The table below lists the lattice parameter b, volume per atom and band gap of 10 crystals of space group Pm, calculated with MS2 in VASP.

\begin{tabular}{lrrr}
\hline
crystal & b (Å) & volume per atom (Å³) & band gap (eV) \\
\hline
SiSn5N8 & 3.332 & 15.1 & 0.7 \\
Al3GaAs2P2 & 3.941 & 21.6 & 1.8 \\
Pb2TeSe & 4.443 & 31.0 & 0.4 \\
K2Y2S3O & 3.881 & 23.9 & 2.7 \\
MgCdHg2SeS3 & 4.185 & 25.8 & 0.6 \\
Y2Tl2S3O & 3.835 & 24.3 & 1.5 \\
Ti4CoNi3Si4 & 3.626 & 12.8 & 0.0 \\
Ge5Sn3 & 4.242 & 27.4 & 0.0 \\
Ta4CoNi3Si4 & 3.646 & 13.1 & 0.0 \\
Ni2Pt2Si3Ge & 3.480 & 13.6 & 0.0 \\
\hline
\end{tabular}

- In most cases, a crystal with a larger lattice parameter b also has a larger volume per atom, though this should be read as a tendency rather than a strict rule.
- Al3GaAs2P2 is one case that doesn't fit. Its lattice parameter b of 3.941 Å is larger than the 3.835 Å of Y2Tl2S3O. Its volume per atom of 21.6 Å³ is smaller than the 24.3 Å³ of Y2Tl2S3O.
- If we separate out the 4 crystals that contain silicon, their mean lattice parameter b comes to 3.521 Å, compared with 4.088 Å for the others.